For 19 crystals of space group P-6m2, the minimum direct gaps given here were obtained from PBEsol calculations carried out with GPAW 26.7.0. The mean atomic mass needs no calculation of the crystal and is obtained from the formula alone.

| crystal | mean atomic mass (u) | minimum direct gap (eV) |
|---|---|---|
| Tl3IBr2 | 150 | 1.55 |
| MgSc2SnO6 | 33 | 1.31 |
| AuBiS2 | 118 | 1.50 |
| K2Be2SbAs | 49 | 0.65 |
| Na3LiS4 | 26 | 1.05 |
| InAlN2 | 42 | 1.32 |
| LuSc2AlO6 | 39 | 3.57 |
| La2ScAlO6 | 45 | 3.33 |
| MgSiN2 | 20 | 0.65 |
| KZnAs | 60 | 0.42 |
| Mg5ZnO6 | 24 | 2.85 |
| Al2CO | 20 | 1.75 |
| Ca2SeS | 48 | 2.71 |
| Cs4PCl | 100 | 0.55 |
| NaBiS2 | 74 | 1.71 |
| KZnP | 45 | 0.94 |
| SrLi4CS | 23 | 0.91 |
| GaInBi2S6 | 79 | 0.72 |
| Y2ScAlO6 | 35 | 3.11 |

Among the entries, LuSc2AlO6 has the largest minimum direct gap at 3.57 eV, while KZnAs has the smallest, at 0.42 eV. Across these entries, the mean atomic mass does not follow the minimum direct gap in any recognizable way. Among the 4 crystals that contain scandium, the minimum direct gap averages 2.83 eV, whereas the others give a mean of 1.29 eV.

It should be kept in mind that calculations like these leave open whether all of the crystals can be made, as some exist only on paper.